# Point defects in crystals that contain nitrogen compared by maximum atomic spin moment and gap between filled and empty levels

The table lists maximum atomic spin moment and gap between filled and empty levels for 10 point defects in crystals that contain nitrogen, calculated with PBE0@PBE in GPAW 26.7.0. Before the property calculations, each structure was relaxed with PBEsol.

```
crystal    crystal structure                                                               defect  max. spin moment of an atom (μB)  gap between filled and empty levels (eV)
GaN                 wurtzite                                         Ga vacancy, cell of 35 atoms                             0.233                                       1.0
Al2GaInN4              P-42m                                         In vacancy, cell of 31 atoms                             0.230                                       1.6
Al2B3N5                   C2                            N vacancy (site 2 of 3), cell of 29 atoms                             0.076                                       1.9
Si5GeN8                  I-4                                            C-doped, cell of 28 atoms                             0.228                                       3.0
Na3NO3                  I4cm                                                              8.33% F                             0.265                                       2.8
BN                    Cmc2_1  Si-doped, +1% biaxial strain in the (11-20) plane, cell of 32 atoms                             0.196                                       1.7
GaAlN2                    Cm                           Ga vacancy (site 2 of 3), cell of 35 atoms                             0.224                                       1.2
Hf2SN2                  Immm                                     N interstitial, cell of 26 atoms                             0.178                                       2.0
LaBN2                    P-1                                            C-doped, cell of 24 atoms                             0.202                                       2.3
Zr3Si3N8                  R3                                            C-doped, cell of 28 atoms                             0.221                                       2.7
```

A plot of maximum atomic spin moment against gap between filled and empty levels for these crystals would show scatter rather than a trend. The 3 crystals that contain gallium have a mean gap between filled and empty levels of 1.3 eV, the others one of 2.3 eV.